The following table contains calculated values: the mean nearest-neighbour distance and surface energy of 16 films with (11-20) faces, obtained with PET-OMAD-S+D3(BJ) in UPET.

| crystal | crystal structure | film | mean nearest-neighbour distance (Å) | surface energy (J/m²) |
|---|---|---|---|---|
| Cd2PI(11-20) | P3m1 | 4.3 Å | 2.53 | 0.4 |
| GaInN2(11-20) | P3m1 | 6.8 Å | 1.94 | 1.7 |
| CuScO2(11-20) | R-3m | 9.6 Å | 1.86 | 1.5 |
| Hg5Te2Se2S(11-20) | R3m | 8.8 Å | 2.60 | 0.3 |
| In5SbP4(11-20) | R3m | 6.4 Å | 2.55 | 0.9 |
| Zn2Cd2TeS3(11-20) | P3m1 | 4.0 Å | 2.34 | 0.4 |
| ScGaN2(11-20) | P3m1 | 10.1 Å | 1.94 | 1.8 |
| B3SbAs2(11-20) | P3m1 | 3.5 Å | 2.02 | 1.4 |
| ZnTe(11-20) | wurtzite | 8.6 Å | 2.57 | 0.5 |
| AlGeP(11-20) | P3m1 | 9.8 Å | 2.35 | 1.3 |
| K4ZnAs2(11-20) | R-3m | 8.5 Å | 2.80 | 0.5 |
| ZnCdTeSe(11-20) | P3m1 | 8.5 Å | 2.51 | 0.4 |
| Ga5AsP4(11-20) | R3m | 7.8 Å | 2.33 | 1.1 |
| CdPbTeSe(11-20) | P3m1 | 6.9 Å | 2.71 | 0.4 |
| AlN(11-20) | wurtzite | 9.3 Å | 1.84 | 2.8 |
| Zn2SeS(11-20) | P3m1 | 3.9 Å | 2.28 | 0.6 |

In general, a larger mean nearest-neighbour distance goes together with a lower surface energy. Not every pair follows this pattern. For In5SbP4(11-20) the mean nearest-neighbour distance is 2.55 Å and for Zn2Cd2TeS3(11-20) it is 2.34 Å, so In5SbP4(11-20) has the larger mean nearest-neighbour distance, yet the surface energy of In5SbP4(11-20), 0.9 J/m², is higher than the 0.4 J/m² of Zn2Cd2TeS3(11-20). CuScO2(11-20) and AlN(11-20) have nearly the same mean nearest-neighbour distance (1.86 Å and 1.84 Å) but clearly different surface energies: 1.5 J/m² and 2.8 J/m². The mean nearest-neighbour distance is largest for K4ZnAs2(11-20), at 2.80 Å, and smallest for AlN(11-20), at 1.84 Å.